I ran PBE+D3(BJ) calculations in VASP for 12 single layers, and the table below gives the band gap and energy above the bulk that came out of them.

| crystal | band gap (eV) | energy above the bulk (J/m²) |
|---|---|---|
| Ga2SbAs | 0.000 | 0.69 |
| TaRhTe4 | 0.000 | 0.61 |
| W3MoTe7Se | 0.000 | 0.58 |
| ReWS4 | 0.000 | 0.58 |
| Pt4SeS7 | 1.695 | 0.58 |
| W2Mo2Se3S5 | 1.709 | 0.55 |
| TaAsCl | 0.000 | 0.54 |
| Mo3SeS5 | 1.748 | 0.53 |
| CaClF | 3.419 | 0.31 |
| AlOF | 5.725 | 0.29 |
| TiPbI3Cl3 | 1.207 | 0.19 |
| YBr3 | 4.043 | 0.17 |

The energy above the bulk tends to move opposite to the band gap, in the sense that crystals whose band gap is larger mostly have a lower energy above the bulk. Pt4SeS7 and TaAsCl go against the trend. With a band gap of 1.695 eV, Pt4SeS7 lies above TaAsCl at 0.000 eV, while its energy above the bulk is higher, at 0.58 J/m² against 0.54 J/m². The mean energy above the bulk is 0.35 J/m² for the 3 crystals that contain chlorine and 0.51 J/m² for all the others.